For 13 crystals that contain arsenic, maximum zone-centre phonon frequency without LO shift, elastic constant C44, density and Young's modulus were computed at the PBE level using VASP and are summarized in the table.

```
crystal            max. phonon at Γ, no LO shift (cm⁻¹)  C44 (GPa)  density (g/cm³)  Young's modulus (GPa)
InBAsN (P3m1)                                    886.99      40.16              5.8                 157.08
YAsO4 (I4_1/amd)                                 837.04      59.35              4.7                 140.83
Al4InAs2P3 (R3m)                                 446.24      35.25              3.4                 101.43
Al5As3P2 (R3m)                                   441.00      37.60              3.1                 107.00
Al4GaAs4P (R3m)                                  423.50      36.63              3.7                 103.54
AlGa2As2P (P3m1)                                 414.34      38.22              4.2                 106.98
Al4Sb2AsP (P-42m)                                366.06      43.63              3.7                  87.41
TiTl2As2S6 (P-3)                                 353.24       9.15              4.7                  35.74
Ga4SbAsP2 (R3m)                                  342.81      34.86              4.7                  92.14
In3AsP2 (I-4m2)                                  303.62      37.85              4.8                  73.82
InAs (wurtzite)                                  200.32      20.15              5.3                  62.09
NiAs2 (fluorite)                                 164.83      23.04              6.9                  79.84
SnAs (rock salt)                                  81.80      23.67              6.6                  86.99
```

The maximum zone-centre phonon frequency without LO shift ranges from 81.80 cm⁻¹ for SnAs to 886.99 cm⁻¹ for InBAsN. In most cases the maximum zone-centre phonon frequency without LO shift is higher where the Young's modulus is higher. For SnAs and TiTl2As2S6 the trend does not hold: SnAs has the higher Young's modulus (86.99 GPa, 35.74 GPa for TiTl2As2S6), and its maximum zone-centre phonon frequency without LO shift of 81.80 cm⁻¹ is lower than the 353.24 cm⁻¹ of TiTl2As2S6.